The electron affinity, mean nearest-neighbour distance, ionisation energy and minimum direct gap of films with (001) faces

Below are the electron affinity, mean nearest-neighbour distance, ionisation energy and minimum direct gap of 8 films with (001) faces. All values come from calculations with PBEsol in VASP.

```json
[
  {"crystal": "CsCl(001)", "crystal structure": "rock salt", "film": "3.4 Å", "electron affinity (eV)": 1.167, "mean nearest-neighbour distance (Å)": 3.450, "ionisation energy (eV)": 5.7, "minimum direct gap (eV)": 4.52},
  {"crystal": "KI(001)", "crystal structure": "rock salt", "film": "14.0 Å", "electron affinity (eV)": 1.770, "mean nearest-neighbour distance (Å)": 3.486, "ionisation energy (eV)": 5.7, "minimum direct gap (eV)": 3.96},
  {"crystal": "HfO2(001)", "crystal structure": "rutile", "film": "9.6 Å", "electron affinity (eV)": 2.068, "mean nearest-neighbour distance (Å)": 1.965, "ionisation energy (eV)": 6.0, "minimum direct gap (eV)": 4.01},
  {"crystal": "Cs2CuAgCl4(001)", "crystal structure": "–", "film": "11 Å, Cu at the surface", "electron affinity (eV)": 2.579, "mean nearest-neighbour distance (Å)": 2.637, "ionisation energy (eV)": 4.2, "minimum direct gap (eV)": 1.57},
  {"crystal": "Mg2ZnO3(001)", "crystal structure": "C2/m", "film": "17.0 Å", "electron affinity (eV)": 3.600, "mean nearest-neighbour distance (Å)": 2.060, "ionisation energy (eV)": 5.6, "minimum direct gap (eV)": 2.42},
  {"crystal": "PbTe(001)", "crystal structure": "rock salt", "film": "12.9 Å", "electron affinity (eV)": 3.603, "mean nearest-neighbour distance (Å)": 3.058, "ionisation energy (eV)": 4.6, "minimum direct gap (eV)": 1.01},
  {"crystal": "RbTcO4(001)", "crystal structure": "I4_1/a", "film": "9.8 Å", "electron affinity (eV)": 3.923, "mean nearest-neighbour distance (Å)": 1.911, "ionisation energy (eV)": 7.5, "minimum direct gap (eV)": 3.61},
  {"crystal": "Ti2SeO3(001)", "crystal structure": "–", "film": "9 Å, Se at the surface", "electron affinity (eV)": 5.030, "mean nearest-neighbour distance (Å)": 1.916, "ionisation energy (eV)": 6.7, "minimum direct gap (eV)": 1.85}
]
```

As a tendency, a larger mean nearest-neighbour distance goes with a smaller electron affinity. A few crystals may depart from it. Not every pair follows the tendency. PbTe(001) has the larger mean nearest-neighbour distance (3.058 Å, compared with 1.965 Å for HfO2(001)), yet its electron affinity is larger (3.603 eV, compared with 2.068 eV). No crystal in the table has a mean nearest-neighbour distance above that of KI(001), which is 3.486 Å, and none has one below that of RbTcO4(001), which is 1.911 Å.